Crystals that contain tellurium: computed density and volume per atom

For 18 crystals that contain tellurium, the density and volume per atom were calculated with PBE using VASP. The values are given below. Unlike the other columns, the mean atomic mass is taken from the formula rather than from the calculations.

| crystal | density (g/cm³) | mean atomic mass (u) | volume per atom (Å³) |
|---|---|---|---|
| SnTe (wurtzite) | 4.927 | 123.16 | 41.5 |
| HoAlTe3 (Amm2) | 4.875 | 114.94 | 39.1 |
| Si2BiTe5 (R-3m) | 4.835 | 112.89 | 38.8 |
| In3WTe (Pm-3m) | 6.931 | 131.18 | 31.4 |
| Zn5Be2CdHg4Te12 (P1) | 6.212 | 116.29 | 31.1 |
| Ge3Te2S (Cmmm) | 4.561 | 84.19 | 30.6 |
| Sr2TeO (P4/mmm) | 4.457 | 79.71 | 29.7 |
| Sn3Te (I4/mmm) | 6.924 | 120.93 | 29.0 |
| CdTe (Cmcm) | 6.898 | 120.00 | 28.9 |
| Sn3Te (P4/mmm) | 7.053 | 120.93 | 28.5 |
| Mg2Cd3Te (P6mm) | 5.436 | 85.57 | 26.1 |
| Zr2NbTe4 (P-4m2) | 7.159 | 112.25 | 26.0 |
| BeTe (Pbca) | 4.738 | 68.31 | 23.9 |
| Ti2TeS (C2/m) | 4.646 | 63.85 | 22.8 |
| Ti2TeS (Pmma) | 4.699 | 63.85 | 22.6 |
| In3Mo3Te (R-3m) | 8.364 | 108.56 | 21.6 |
| TiTe (NiAs type) | 6.811 | 87.73 | 21.4 |
| ZnBe4Te (Cmmm) | 3.760 | 38.17 | 16.9 |

Of all entries, SnTe has the largest volume per atom, at 41.5 Å³, while ZnBe4Te has the smallest volume per atom, at 16.9 Å³. Where a crystal has a higher mean atomic mass than another, its volume per atom is in most cases larger as well.

A counterexample is given by Zr2NbTe4 and Sr2TeO. Although Zr2NbTe4 has the higher mean atomic mass (112.25 u against 79.71 u), a smaller volume per atom is obtained for it (26.0 Å³ against 29.7 Å³). This is also observed for Sn3Te (I4/mmm) and Si2BiTe5. Here, Sn3Te (I4/mmm) is found to have the higher mean atomic mass of the two (120.93 u, against 112.89 u for Si2BiTe5), but a volume per atom of 29.0 Å³, which is smaller than the 38.8 Å³ of Si2BiTe5. Similar mean atomic mass does not mean similar volume per atom here: Si2BiTe5 and Zr2NbTe4 are at 112.89 u and 112.25 u in mean atomic mass, but at 38.8 Å³ and 26.0 Å³ in volume per atom.